For 8 crystals of two elements, the volume per atom and density were computed at the PBE level with VASP. The values are given in the table. The mean atomic mass in the table was obtained directly from the formula and not from the calculations.

```
crystal,volume per atom (Å³),density (g/cm³),mean atomic mass (u)
Be2S (P6/mmm),11.8,2.4,16.69
MoSi3 (Cmc2_1),14.5,5.2,45.05
Y2F (Pbcn),22.3,4.9,65.60
CaZr (P4/mmm),28.3,3.9,65.65
Sn4H (P-43m),23.8,6.6,95.17
Ba2C (antifluorite),30.0,5.3,95.56
W3O (Cu3Au type),14.7,16.0,141.88
PtIr2 (P4/mmm),15.9,20.2,193.17
```

Crystals with a higher mean atomic mass mostly showed a higher density as well. The tendency did not hold for CaZr compared with MoSi3: with a higher mean atomic mass (65.65 u against 45.05 u), CaZr had a lower density, 3.9 g/cm³ against 5.2 g/cm³. Although its atoms were heavier, CaZr was the less dense of the two, because they took up more room (28.3 Å³ per atom against 14.5 Å³ for MoSi3). Since density is the mean atomic mass divided by the volume per atom, this accounted for the difference. The extremes of the density were 20.2 g/cm³ for PtIr2 and 2.4 g/cm³ for Be2S.